# Oxygen-doped crystals: maximum gap near the Fermi level and substitution energy

This entry collects the maximum gap near the Fermi level and substitution energy of 12 oxygen-doped crystals. The values are results of PBE calculations performed with Quantum ESPRESSO.

| crystal | crystal structure | defect | max. gap near the Fermi level (eV) | substitution energy (eV) |
|---|---|---|---|---|
| C | diamond | O-doped, cell of 54 atoms | 1.25 | 5.537 |
| KAuF4 | I4/mcm | O-doped, cell of 24 atoms | 0.86 | 2.797 |
| Na2HCl | C2/m | O-doped, +0.5% biaxial strain in the (10-10) plane, cell of 36 atoms | 3.69 | 2.388 |
| Al5GaN6 | Cm | O-doped, cell of 36 atoms | 3.27 | 0.104 |
| B4P3N | P-43m | O-doped, cell of 32 atoms | 0.45 | −0.009 |
| Ge2SiN4 | P2_1/m | O-doped, cell of 28 atoms | 1.87 | −0.281 |
| Si5GeN8 | I-4 | O-doped, cell of 28 atoms | 1.53 | −0.406 |
| Ga3AlN4 | P3m1 | O-doped, cell of 32 atoms | 1.83 | −0.704 |
| Si3Ge3N8 | R-3m | O-doped, cell of 28 atoms | 1.62 | −1.105 |
| ScAl2InN4 | Pm | O-doped, cell of 32 atoms | 1.63 | −1.450 |
| Ca2NCl | P-3m1 | O-doped, cell of 36 atoms | 2.12 | −2.602 |
| YScGaN3 | P3m1 | O-doped, −3% biaxial strain in the (0001) plane, cell of 24 atoms | 0.74 | −2.947 |

No clear relation between the substitution energy and the maximum gap near the Fermi level can be discerned in this table. The largest maximum gap near the Fermi level in the table belongs to O-doped Na2HCl (3.69 eV). The smallest is that of O-doped B4P3N (0.45 eV). Each defect is taken to be neutral. In computing its energy, atoms are exchanged with the pure elements.